**Computed values for crystals of two elements: mean nearest-neighbour distance, formation energy and density**

The table below lists the calculated mean nearest-neighbour distance, formation energy and density of 15 crystals of two elements, obtained with PET-MAD-S 1.6 in UPET 0.3.1.

```
crystal	mean nearest-neighbour distance (Å)	formation energy (eV/atom)	density (g/cm³)
RuP2 (Pnnm)	2.2741	-0.6897	6.162
ZrN (rock salt)	2.2998	-1.9779	7.183
ZnS (R3m)	2.3341	-1.0240	4.129
W2B (I4/mcm)	2.3798	-0.2844	17.040
IrMo7 (Pm-3)	2.5454	0.0009	11.535
GaPt (P2_13)	2.6051	-0.6744	14.725
AlAs (rock salt)	2.6360	-0.2634	4.619
CaSi2 (I4/mmm)	2.6938	-0.1293	2.657
TiPd (CsCl type)	2.7344	-0.4656	8.139
TaMo (CsCl type)	2.7938	-0.2098	13.695
Hg3As2 (Pn-3m)	2.8054	0.3671	9.179
Al4Ag (C2/m)	2.8146	0.0003	4.436
CdTe (P6_3/mmc)	2.8392	-0.4495	5.901
AuSn (R-3m)	2.8604	-0.0452	11.332
LaMg3 (Fm-3m)	3.2357	-0.1261	3.372
```

Of all entries, W2B shows the highest density, 17.040 g/cm³, and CaSi2 the lowest, 2.657 g/cm³. We find no consistent pattern linking the mean nearest-neighbour distance to the density in this table. GaPt and AlAs have nearly the same mean nearest-neighbour distance (2.6051 Å and 2.6360 Å), yet their density values differ clearly, at 14.725 g/cm³ and 4.619 g/cm³.